## Calculated volume per atom, density and band gap of crystals of space group P3m1 that contain sulfur

Using PBE in the unnamed code, we calculated the volume per atom, density and band gap of 11 crystals of space group P3m1 that contain sulfur, and the results are collected in the table below. The mean atomic mass needs no calculation of this kind, as it follows from the formula alone.

| crystal | volume per atom (Å³) | density (g/cm³) | band gap (eV) | mean atomic mass (u) |
|---|---|---|---|---|
| MgBeS3 | 18.13 | 2.372 | 1.44 | 25.90 |
| MgZn5S6 | 20.64 | 3.644 | 2.11 | 45.30 |
| Zn4SeS3 | 21.00 | 4.316 | 1.51 | 54.58 |
| Zn3SeS2 | 21.26 | 4.416 | 1.43 | 56.54 |
| Zn2CdS3 | 22.02 | 4.265 | 1.41 | 56.56 |
| MgZn3Se3S | 23.49 | 4.325 | 1.50 | 61.18 |
| Cd7S | 24.74 | 6.871 | 0.00 | 102.37 |
| Cd5HgS6 | 26.18 | 5.047 | 0.63 | 79.58 |
| Cd3HgS4 | 26.25 | 5.266 | 0.53 | 83.26 |
| BaS | 32.83 | 4.285 | 2.10 | 84.70 |
| Bi3Te2S | 41.20 | 6.141 | 0.00 | 152.37 |

As a loose trend, the density is lower in those crystals whose band gap is larger. The comparison of MgZn3Se3S with Zn2CdS3 goes against the trend. With 1.50 eV to 1.41 eV, MgZn3Se3S has the larger band gap, but with 4.325 g/cm³ to 4.265 g/cm³, its density is the higher of the two. Among the 5 crystals that contain zinc, the mean band gap comes to 1.59 eV, whereas the other crystals average 0.78 eV. Measured volumes are usually slightly smaller than those from PBE, which means its densities are slightly low.